# Computed values of lattice parameter a, shear modulus and elastic constant C11 for crystals of the CsCl type that contain copper

In the following table I have gathered the lattice parameter a, shear modulus and elastic constant C11 of 6 crystals of the CsCl type that contain copper, which were obtained from PBEsol calculations carried out in VASP 6.6.1.

| crystal | a (Å) | shear modulus (GPa) | C11 (GPa) |
|---|---|---|---|
| LaCu | 3.590 | 18.38 | 77 |
| GdCu | 3.445 | 32.52 | 108 |
| ZrCu | 3.227 | 29.01 | 147 |
| HfCu | 3.191 | 29.40 | 160 |
| CuPd | 2.963 | 53.17 | 209 |
| CuRh | 2.931 | 49.21 | 222 |

In most cases, the crystals with a larger lattice parameter a are the ones whose shear modulus is lower, so the two properties tend to change in opposite directions. GdCu does not follow this trend, however: its lattice parameter a is larger than that of ZrCu (3.445 Å against 3.227 Å), yet its shear modulus, 32.52 GPa, is higher than the 29.01 GPa of ZrCu. At 53.17 GPa, the shear modulus of CuPd is the highest in the table, whereas LaCu has the lowest shear modulus, with 18.38 GPa.